Listed: maximum zone-centre phonon frequency without LO shift and volume per atom of 13 crystals that contain phosphorus, computed with LDA in GPAW 26.7.0.

\begin{tabular}{lrrr}
\hline
crystal & structure & max. phonon at Γ, no LO shift (cm⁻¹) & volume per atom (Å³) \\
\hline
In2AsP & Pmn2\_1 & 325.4 & 25.83 \\
BPO4 & I-4 & 1113.0 & 10.25 \\
BP & P6\_3/mmc & 991.3 & 15.40 \\
AlP & wurtzite & 440.1 & 20.09 \\
In4AsP3 & Pmm2 & 335.9 & 25.20 \\
LiZrSiP & P4/nmm & 520.4 & 14.97 \\
AlTlAsP & P3m1 & 381.0 & 24.13 \\
In3Sb2P & Imm2 & 310.2 & 30.12 \\
AlGa2AsP2 & I-4m2 & 435.6 & 20.80 \\
InP & zinc blende & 304.4 & 24.59 \\
CdP4 & P2\_1/c & 471.8 & 19.54 \\
AlGaPN & P3m1 & 683.8 & 15.21 \\
Co2P & antifluorite & 429.7 & 10.85 \\
\hline
\end{tabular}

The maximum zone-centre phonon frequency without LO shift ranges from 304.4 cm⁻¹ for InP to 1113.0 cm⁻¹ for BPO4. A higher maximum zone-centre phonon frequency without LO shift mostly goes with a smaller volume per atom here. Against this trend, the volume per atom of BP (15.40 Å³) is larger than that of Co2P (10.85 Å³), even though the maximum zone-centre phonon frequency without LO shift of BP (991.3 cm⁻¹) is higher than that of Co2P (429.7 cm⁻¹). One more exception concerns In2AsP and InP. The maximum zone-centre phonon frequency without LO shift is higher for In2AsP (325.4 cm⁻¹) than for InP (304.4 cm⁻¹), while the volume per atom of In2AsP (25.83 Å³) is larger than that of InP (24.59 Å³). With almost equal maximum zone-centre phonon frequency without LO shift, 435.6 cm⁻¹ for AlGa2AsP2 and 429.7 cm⁻¹ for Co2P, the two still differ clearly in volume per atom (20.80 Å³ and 10.85 Å³).